Calculated density, formation energy and maximum atomic spin moment of crystals that contain chlorine

Here 14 crystals that contain chlorine are compared by their density, formation energy and maximum atomic spin moment, each value calculated with r2SCAN as implemented in the unnamed code.

```
crystal                 density (g/cm³)  formation energy (eV/atom)  max. spin moment of an atom (μB)
NiCl (rock salt)                  5.161                      −0.176                              0.93
CoPtCl6 (R-3)                     4.628                      −0.714                              2.58
FeNiCl4 (Cmmm)                    3.584                      −1.044                              3.48
ZrVN2Cl (I-4m2)                   4.410                      −1.142                              1.43
RbNiCl3 (P6_3/mmc)                3.340                      −1.583                              1.60
CsRbNi2Cl6 (P-6m2)                3.509                      −1.599                              1.60
K2CuCl4 (P4/mmm)                  2.296                      −1.614                              0.56
Ba2Fe2Se2Cl2O (I4/mmm)            5.211                      −1.720                              3.52
K3MoCl6 (Fm-3m)                   2.312                      −1.808                              2.04
Na3CrCl6 (P-31c)                  2.299                      −1.868                              2.72
Na6MnCl8 (Fm-3m)                  2.275                      −2.010                              4.47
K4Na2MnCl8 (I4/mmm)               2.031                      −2.050                              4.47
K6MnCl8 (Fm-3m)                   1.995                      −2.120                              4.50
SmClO (P4/nmm)                    6.282                      −3.099                              4.93
```

- Next, set maximum atomic spin moment against formation energy. On the whole, the crystals with a larger maximum atomic spin moment are those with a lower formation energy.
- CoPtCl6 runs against this trend. Its maximum atomic spin moment is larger than that of K2CuCl4 (2.58 μB against 0.56 μB), yet its formation energy is higher (−0.714 eV/atom against −1.614 eV/atom).
- At the top of the range stands SmClO, with a maximum atomic spin moment of 4.93 μB. At the bottom stands K2CuCl4, with 0.56 μB.